Overview of transverse speed of sound, bulk modulus, maximum zone-centre phonon frequency without LO shift and shear modulus in crystals of three elements

The table lists the transverse speed of sound, bulk modulus, maximum zone-centre phonon frequency without LO shift and shear modulus of 11 crystals of three elements, calculated with CHGNet 0.3.0 in the chgnet package.

| crystal | structure | transverse speed of sound (km/s) | bulk modulus (GPa) | max. phonon at Γ, no LO shift (cm⁻¹) | shear modulus (GPa) |
|---|---|---|---|---|---|
| CoCO3 | R-3c | 1.1 | 51.99 | 1091.64 | 5.27 |
| CdCo2O3 | Cm | 1.8 | 89.54 | 415.34 | 18.36 |
| FeSbO3 | R3c | 2.0 | 67.31 | 660.09 | 23.21 |
| Ta3VO8 | P2/m | 2.1 | 140.69 | 731.00 | 34.56 |
| SnPbO3 | cubic perovskite | 2.5 | 136.52 | 544.29 | 55.52 |
| Zr3WO8 | P1 | 2.6 | 164.87 | 582.26 | 45.54 |
| TiWO5 | Pmn2_1 | 2.8 | 145.91 | 878.98 | 42.90 |
| HfSnO4 | Cmmm | 3.0 | 171.93 | 686.25 | 70.36 |
| MgSnO3 | cubic perovskite | 3.3 | 198.33 | 722.09 | 51.48 |
| HfV3O8 | P2/m | 3.3 | 196.25 | 711.63 | 63.65 |
| CaSnO3 | cubic perovskite | 3.7 | 185.46 | 687.26 | 70.51 |

The highest maximum zone-centre phonon frequency without LO shift in the table belongs to CoCO3 (1091.64 cm⁻¹), the lowest to CdCo2O3 (415.34 cm⁻¹). The data give no sign of a clear connection between maximum zone-centre phonon frequency without LO shift and shear modulus.